For 14 crystals that contain gallium, the band gaps are given in the following table. The values were obtained from calculations with PBE+D3 in GPAW. Before these calculations, the crystal structures had been relaxed with PBEsol. The mean atomic mass is not calculated in the same way as the other columns. It is obtained from the formula alone.

```
crystal                band gap (eV)  mean atomic mass (u)
AlGaAsN (Pmm2)                 0.000                    46
LaGaAs (I-4m2)                 0.000                    95
Ga5In2Sb5P2 (Cm)               0.000                    89
GaIn2Sb2N (I-4m2)              0.000                    93
Al2Ga2In4SbAs7 (Amm2)          0.151                    81
AlGaPN (Cm)                    0.171                    35
AlGaInSb3 (Cm)                 0.190                    96
Al2Ga2SbAsP2 (Cm)              0.585                    57
GaInP2 (R3m)                   0.767                    62
Al2Ga2AsP3 (Pm)                1.311                    45
AlGa2As2P (I-4m2)              1.393                    58
AlGa2P3 (Imm2)                 1.625                    43
AlGaIn2O6 (Cm)                 2.145                    42
GaAlN2 (Pmn2_1)                3.033                    31
```

If only the 5 crystals that contain antimony are considered, a mean band gap of 0.185 eV is obtained, compared with 1.161 eV for the remaining crystals. A larger band gap mostly goes with a lower mean atomic mass in this table, but not in every case. An exception to this tendency is formed by AlGa2As2P and AlGaPN. The band gap of AlGa2As2P is larger (1.393 eV against 0.171 eV), yet its mean atomic mass (58 u) is higher than that of AlGaPN (35 u).